## Summary of computed density, formation energy and lattice parameter a for crystals of space group I4/m that contain nickel

The table lists the density, formation energy and lattice parameter a of 9 crystals of space group I4/m that contain nickel, calculated with SevenNet-0 in SevenNet 0.13.0. The mean atomic mass was not calculated but followed directly from the formula of each crystal.

```
crystal	mean atomic mass (u)	density (g/cm³)	formation energy (eV/atom)	a (Å)
CrNi4	57.35	8.760	-0.070	5.565
NbNi4	65.54	9.057	-0.259	5.732
Ni4Mo	66.14	9.377	-0.140	5.669
Ni4W	83.72	11.875	-0.173	5.689
Ni4Re	84.20	12.005	-0.063	5.643
CoNi2Pt12	167.82	18.719	-0.020	6.204
Ni2CuPt12	168.13	18.723	-0.035	6.166
FeNi2Pt12	167.61	18.745	-0.031	6.178
Ni2Pt12Ru	170.63	18.916	-0.001	6.207
```

The largest lattice parameter a in the set belonged to Ni2Pt12Ru, at 6.207 Å, while CrNi4 had the smallest lattice parameter a, at 5.565 Å. In most cases, a higher density was accompanied by a larger lattice parameter a. The trend was broken by Ni4Re and NbNi4: although the density was higher for Ni4Re (12.005 g/cm³) than for NbNi4 (9.057 g/cm³), the lattice parameter a of Ni4Re was smaller, at 5.643 Å against 5.732 Å.